VASP calculations at the PBEsol level supplied the net spin moment per atom and density of the 12 crystals of space group Pmm2 collected here.

| crystal | net moment per atom (μB) | density (g/cm³) |
|---|---|---|
| FeCo | 2.128 | 8.8 |
| MnFe2Ni4Pt | 1.448 | 10.7 |
| Mn2NiCuBiSb | 1.437 | 8.7 |
| MnFeCoNi5 | 1.287 | 9.0 |
| Mn2FeNi4Pt | 1.254 | 10.8 |
| MnFe2Ni5Pd4 | 1.186 | 10.0 |
| Fe2Ni3Pd2Pt | 1.159 | 11.6 |
| Fe2Ni2AuPt3 | 1.108 | 15.6 |
| Mn2Co3Ni3 | 0.863 | 9.2 |
| Co3Ag3Sn2 | 0.498 | 10.0 |
| MnFeW2Si4 | 0.207 | 9.5 |
| Al6Co2Ni2CuPt | 0.075 | 7.4 |

There is no obvious trend linking density to net spin moment per atom among these crystals. A mean net spin moment per atom of 1.222 μB for the 8 crystals that contain iron stands against 0.718 μB for all the others. Across the table, net spin moments per atom run from 0.075 μB for Al6Co2Ni2CuPt to 2.128 μB for FeCo.